Using PBEsol in VASP, we calculated the density and mean nearest-neighbour distance of 12 crystals that contain platinum, and the results are listed below. The column for mean atomic mass is taken from the formula of each crystal, not from the calculations.

```
crystal      structure  density (g/cm³)  mean atomic mass (u)  mean nearest-neighbour distance (Å)
PtPb4           P4/nbm            12.76                 204.8                               2.9009
CuAg2PtSn2        Immm            10.78                 118.6                               2.7190
VPt4              I4/m            19.02                 166.3                               2.7015
LiPt8           I4/mmm            19.87                 174.2                               2.6868
Ni2PtRu           R-3m            13.75                 103.4                               2.5448
Al8Cu2PtRu        C222             5.85                  53.3                               2.5374
Pt3TeSe5          P31m             9.87                 123.1                               2.5364
Al10Cu3PtRh         Pm             5.12                  50.6                               2.5096
TiPt6Si2           P-6            15.97                 141.6                               2.4916
YPt3B             R-3m            14.45                 137.0                               2.3016
BaSrPt2O6        P-6m2             8.15                  71.1                               2.1740
LiPtF6             R-3             5.36                  39.5                               1.9177
```

There is a general tendency for the mean atomic mass to be higher in crystals whose density is higher. Exceptions exist. For TiPt6Si2, the density is 15.97 g/cm³ and the mean atomic mass 141.6 u, for PtPb4 they are 12.76 g/cm³ and 204.8 u, so the density of TiPt6Si2 is higher while its mean atomic mass is lower. Comparing PtPb4 and TiPt6Si2, PtPb4 has heavier atoms but still ends up less dense. The roomier packing of PtPb4 (26.66 Å³ per atom, versus 14.72 Å³) is what does it, since density is mean atomic mass divided by volume per atom. A mean density of 7.25 g/cm³ applies to the 3 crystals that contain copper, against 13.24 g/cm³ for all other entries. The highest density in the table belongs to LiPt8 (19.87 g/cm³). The lowest density belongs to Al10Cu3PtRh (5.12 g/cm³).